The table below summarises the density, volume per atom and formation energy of 15 crystals of space group Pna2_1. All values were obtained from PET-OMat-S calculations performed in UPET.

| crystal | density (g/cm³) | volume per atom (Å³) | formation energy (eV/atom) |
|---|---|---|---|
| BeSiN2 | 3.178 | 8.5 | -1.29 |
| MgSiN2 | 3.075 | 10.9 | -1.23 |
| ZnGeN2 | 5.870 | 11.7 | -0.25 |
| MgGeN2 | 4.291 | 12.1 | -0.63 |
| ScAlN2 | 3.358 | 12.4 | -1.56 |
| WMoC | 12.842 | 12.6 | -0.13 |
| InAlN2 | 5.402 | 13.1 | -0.70 |
| CdGeN2 | 6.507 | 13.6 | -0.02 |
| LiGaS2 | 2.845 | 20.5 | -1.04 |
| MgSiP2 | 2.227 | 21.3 | -0.43 |
| MgGeP2 | 2.913 | 22.6 | -0.33 |
| MgSiAs2 | 3.469 | 24.2 | -0.30 |
| MgSiSb2 | 3.954 | 31.1 | -0.02 |
| MgGeSb2 | 4.335 | 32.6 | -0.06 |
| CdSb2 | 5.256 | 37.5 | 0.01 |

On the whole, the data show a positive tendency, with a larger volume per atom mostly found alongside a higher formation energy. One exception is ZnGeN2 relative to LiGaS2. The formation energy is -0.25 eV/atom for ZnGeN2 and -1.04 eV/atom for LiGaS2, but the volume per atom of ZnGeN2, 11.7 Å³, is smaller than the 20.5 Å³ of LiGaS2. The mean volume per atom is 33.7 Å³ for the 3 crystals that contain antimony and 15.3 Å³ for all others.